# Maximum atomic spin moment, density of states near the Fermi level and degree of spin polarisation near the Fermi level in crystals of space group I-4m2

For 13 crystals of space group I-4m2, the table gives the maximum atomic spin moment, density of states near the Fermi level and degree of spin polarisation near the Fermi level as calculated with r2SCAN in VASP. The structures come from an earlier relaxation with PBEsol. The mean atomic mass does not come from the calculations. It follows from the formula. Calculations of this kind do not tell us whether all of these crystals can be made. Some of them exist only on paper.

| crystal | max. spin moment of an atom (μB) | mean atomic mass (u) | DOS within 0.2 eV of the Fermi level (states/eV per atom) | degree of spin polarisation (%) |
|---|---|---|---|---|
| TiNbO4 | 0.5 | 34 | 0.4 | 77.1 |
| HfVO4 | 1.1 | 49 | 0.6 | 100.0 |
| CaCoNiP2 | 1.2 | 44 | 0.4 | 15.5 |
| LaCoPtSi2 | 1.2 | 90 | 0.5 | 16.4 |
| CaCoNiSb2 | 1.3 | 80 | 0.5 | 28.7 |
| CaCoNiAs2 | 1.3 | 62 | 0.4 | 21.1 |
| CaCoNiBi2 | 1.5 | 115 | 0.5 | 22.9 |
| LaCoCuGe2 | 1.6 | 81 | 0.4 | 21.2 |
| LaCoAuGe2 | 1.7 | 108 | 0.3 | 2.1 |
| ZrVIrSi2 | 1.9 | 78 | 0.4 | 68.9 |
| Cd2Co3O5 | 2.6 | 48 | 0.2 | 69.1 |
| SrMnAuAs2 | 4.0 | 98 | 0.2 | 58.3 |
| LiMnAgS2 | 4.2 | 47 | 0.1 | 10.3 |

- The maximum atomic spin moment ranges from 0.5 μB for TiNbO4 to 4.2 μB for LiMnAgS2.
- Crystals with a higher density of states near the Fermi level mostly have a smaller maximum atomic spin moment.
- The tendency fails for CaCoNiSb2 against TiNbO4: the density of states near the Fermi level of CaCoNiSb2 is higher (0.5 states/eV per atom versus 0.4 states/eV per atom), and still its maximum atomic spin moment is larger (1.3 μB versus 0.5 μB).